## Calculated mean nearest-neighbour distance and density of crystals of space group P3m1 that contain germanium

For 14 crystals of space group P3m1 that contain germanium we collect here the mean nearest-neighbour distance and density, obtained from calculations with SevenNet-l3i5 in SevenNet. Only the mean atomic mass is not a calculated quantity here. It is determined by the chemical formula.

```
crystal      mean nearest-neighbour distance (Å)  density (g/cm³)  mean atomic mass (u)
SiGe3O8                                     1.68             2.57                    31
Si8Ge3Sn                                    2.41             3.49                    47
Si3Ge2C                                     2.15             3.81                    40
Si3Ge5                                      2.43             4.13                    56
Si3Ge4C                                     2.25             4.14                    48
MgZnGe2O4                                   2.02             4.26                    37
Si2Ge2SnC                                   2.22             4.68                    55
SiGe5                                       2.45             4.69                    65
Ge7Sn                                       2.52             5.18                    78
SiGe3Sn4                                    2.60             5.20                    90
Ge3Sn4Pb                                    2.71             5.88                   112
SiGe3Pb2                                    2.61             6.40                   110
MgCo6Si4Ge2                                 2.36             6.54                    49
MoGeSnC                                     2.18             6.64                    75
```

Of the crystals in the table, MoGeSnC has the highest density, at 6.64 g/cm³, and SiGe3O8 the lowest, at 2.57 g/cm³. Crystals with a higher mean atomic mass mostly show a higher density too, even if a few do not follow this pattern. The tendency breaks down for Ge7Sn and MgCo6Si4Ge2: Ge7Sn has the higher mean atomic mass of the two (78 u against 49 u), yet its density (5.18 g/cm³) is lower than that of MgCo6Si4Ge2 (6.54 g/cm³). Density is the mean atomic mass divided by the volume per atom. For Ge7Sn the heavier atoms are outweighed by the larger volume, 25.147 Å³ compared with 12.416 Å³ for MgCo6Si4Ge2, and so Ge7Sn is less dense. A further exception involves Ge3Sn4Pb and MoGeSnC: Ge3Sn4Pb has the higher mean atomic mass (112 u against 75 u), yet its density is lower than that of MoGeSnC (5.88 g/cm³ against 6.64 g/cm³). Why is Ge3Sn4Pb less dense than MoGeSnC when its atoms are heavier? They take up more room, 31.786 Å³ per atom against 18.718 Å³, and since density is mass over volume, that settles it. Calculations of this kind do not tell us whether all of these crystals can be made, and some of them exist only on paper.